## Table of transverse speed of sound and volume per atom, crystals of space group R3m

Listed: transverse speed of sound and volume per atom of 14 crystals of space group R3m. All values were calculated with PBEsol in the unnamed code.

| crystal | transverse speed of sound (km/s) | volume per atom (Å³) |
|---|---|---|
| BiSb7 | 1.874 | 30.701 |
| MgPb3Te2Se2 | 1.826 | 28.875 |
| Al2Ga2Sb3As | 2.582 | 27.248 |
| Mg2Cd2TeS3 | 2.016 | 25.756 |
| Ge4Te3Se | 2.263 | 25.336 |
| Ga7Sb3As4 | 2.526 | 25.173 |
| Ga7Sb2As2P3 | 2.864 | 23.133 |
| Al4CdAs4S | 2.947 | 23.123 |
| AgAuSn | 1.266 | 19.648 |
| Hf2CoCuGe2 | 2.797 | 16.454 |
| B7Sb2As2P3 | 4.995 | 13.859 |
| GaMo2C | 3.706 | 12.923 |
| BaTiO3 | 3.131 | 12.696 |
| Ti2SiN | 5.110 | 12.023 |

Transverse speed of sound: maximum for Ti2SiN (5.110 km/s), minimum for AgAuSn (1.266 km/s). The volume per atom and the transverse speed of sound tend to move in opposite directions. Against the tendency, the transverse speed of sound of Al2Ga2Sb3As is higher than that of AgAuSn (2.582 km/s against 1.266 km/s), although Al2Ga2Sb3As has the larger volume per atom (27.248 Å³ against 19.648 Å³). Mean transverse speed of sound: 2.035 km/s for the 3 crystals that contain tellurium, 3.073 km/s for all others.